# Crystals that contain oxygen: band gaps

For this table we took 9 crystals that contain oxygen and ran HSE06@PBE calculations in GPAW to get their band gaps. The geometries came from an earlier relaxation with r2SCAN. The mean atomic mass in the table was not a calculated result. It followed directly from the formula.

```
crystal            mean atomic mass (u)  band gap (eV)
SiO2 (I4_1/amd)                      20           8.38
Al2O3 (C2/m)                         20           6.59
SiGeO4 (P6_3)                        27           6.37
AlInO3 (R3m)                         38           3.88
HfAl2PbO6 (I-42m)                    54           3.74
KYSn2O6 (Amm2)                       46           3.19
CaZn3O4 (Amm2)                       38           2.88
ZnGe2O3 (C2/m)                       43           2.85
Ag2GePbO4 (P-6m2)                    70           1.26
```

As a tendency rather than a strict rule, the crystals with the larger band gaps had the lower mean atomic masses. One exception was HfAl2PbO6 against CaZn3O4. HfAl2PbO6 had the larger band gap (3.74 eV against 2.88 eV), yet its mean atomic mass was higher, 54 u against 38 u.